## Films with (110) faces: ionisation energy, minimum direct gap and electron affinity

The ionisation energy, minimum direct gap and electron affinity were calculated for 12 films with (110) faces. The method is PBE+D3. The program is VASP. Before these calculations, the structures were relaxed with PBE.

```
crystal	crystal structure	film	ionisation energy (eV)	minimum direct gap (eV)	electron affinity (eV)
InSb(110)	zinc blende	14.1 Å	4.5	0.406	4.12
MgZnO2(110)	P4/mmm	8.6 Å	4.6	2.454	3.42
InCuSe2(110)	I-42d	8.3 Å	5.0	0.612	4.41
SiC(110)	zinc blende	13.9 Å, H-capped	5.1	1.755	3.38
CuInS2(110)	I-42d	9.9 Å	5.1	0.608	4.48
GaCuSe2(110)	I-42d	8.0 Å	5.1	0.990	4.16
CuBr(110)	zinc blende	12.1 Å	5.2	1.467	4.04
NaS2(110)	I-42d	6.9 Å	5.3	2.020	3.34
CdO(110)	zinc blende	10.9 Å	5.7	0.484	5.20
RbKCl2(110)	P4/mmm	19.7 Å	6.1	4.764	1.29
SiO2(110)	C222_1	13.1 Å	6.5	1.584	4.93
SiCO4(110)	C222_1	4.5 Å	8.6	6.450	2.22
```

The largest value of the minimum direct gap is 6.450 eV, for SiCO4(110). The smallest is 0.406 eV, for InSb(110). Crystals with a larger electron affinity mostly have a smaller minimum direct gap. The tendency does not hold for SiO2(110) and InSb(110). The electron affinity of SiO2(110) is larger (4.93 eV, against 4.12 eV for InSb(110)). Its minimum direct gap is larger (1.584 eV, against 0.406 eV). The 3 crystals that contain indium have a mean minimum direct gap of 0.542 eV. The others have a mean of 2.441 eV.